## Density and mean nearest-neighbour distance of crystals that contain gold

Below are the density and mean nearest-neighbour distance of 9 crystals that contain gold. We calculated them with PBEsol, using VASP. Bear in mind that the mean atomic mass is not a computed value. The formula fixes it.

```
crystal,mean atomic mass (u),density (g/cm³),mean nearest-neighbour distance (Å)
Cu4Au3PdSn4 (Amm2),118.9,11.378,2.65
HfAu2PbO4 (P-3m1),105.5,10.907,2.06
VAuO3 (R-3),59.2,8.313,1.88
SrAuSi3 (I4mm),73.8,6.443,2.65
InAgAu4 (P-6m2),168.4,15.742,2.73
Ag2Au3Pt4Sn3 (P-3m1),161.9,15.454,2.75
CoCu2Au3Sn6 (P-3m1),124.1,10.326,2.63
AgAu2Sn (R3m),155.1,13.846,2.86
Al2GaAu3Se6 (Cm),99.0,6.604,2.44
```

Compare the mean nearest-neighbour distance with the mean atomic mass. In most cases the crystal whose mean nearest-neighbour distance is larger also has the higher mean atomic mass. Compare SrAuSi3 and HfAu2PbO4. SrAuSi3 has the larger mean nearest-neighbour distance, 2.65 Å against 2.06 Å. But its mean atomic mass, 73.8 u, is lower than the 105.5 u of HfAu2PbO4. AgAu2Sn and InAgAu4 also break the pattern. AgAu2Sn has the larger mean nearest-neighbour distance, at 2.86 Å against 2.73 Å. Yet its mean atomic mass is lower: 155.1 u against 168.4 u. SrAuSi3 has a mean nearest-neighbour distance of 2.65 Å, and CoCu2Au3Sn6 one of 2.63 Å. That is nearly the same. Yet the mean atomic mass is 73.8 u for SrAuSi3 and 124.1 u for CoCu2Au3Sn6.